Crystals of space group P3m1: effective electron mass and mean nearest-neighbour distance

This entry covers 12 crystals of space group P3m1. Their effective electron mass and mean nearest-neighbour distance were calculated with PBEsol, using VASP.

| crystal | electron mass (mₑ) | mean nearest-neighbour distance (Å) |
|---|---|---|
| Si2GeSnO8 | 0.567 | 1.65 |
| Ga3InB2N6 | 0.319 | 1.78 |
| YAl4BN6 | 0.387 | 1.84 |
| HfSi3C4 | 0.420 | 1.92 |
| AlGa4InN6 | 0.168 | 1.95 |
| ScAl2InN4 | 0.283 | 1.97 |
| Mg3Zn5O8 | 0.231 | 1.97 |
| Zn5HgSe2S4 | 0.113 | 2.35 |
| MgZnS2 | 0.199 | 2.35 |
| AlGa3In2P6 | 0.174 | 2.39 |
| Cd8Se3S5 | 0.084 | 2.55 |
| NaBiTeSe | 0.301 | 2.89 |

Of all entries, Si2GeSnO8 shows the largest effective electron mass (0.567 mₑ). The smallest effective electron mass belongs to Cd8Se3S5 (0.084 mₑ). Where the effective electron mass is larger, the mean nearest-neighbour distance is mostly smaller. NaBiTeSe has a larger effective electron mass than AlGa4InN6, at 0.301 mₑ against 0.168 mₑ. Yet its mean nearest-neighbour distance is larger, at 2.89 Å against 1.95 Å. Split the table into the 3 crystals that contain sulfur and the rest. The mean effective electron mass is 0.132 mₑ for the first group and 0.317 mₑ for the second.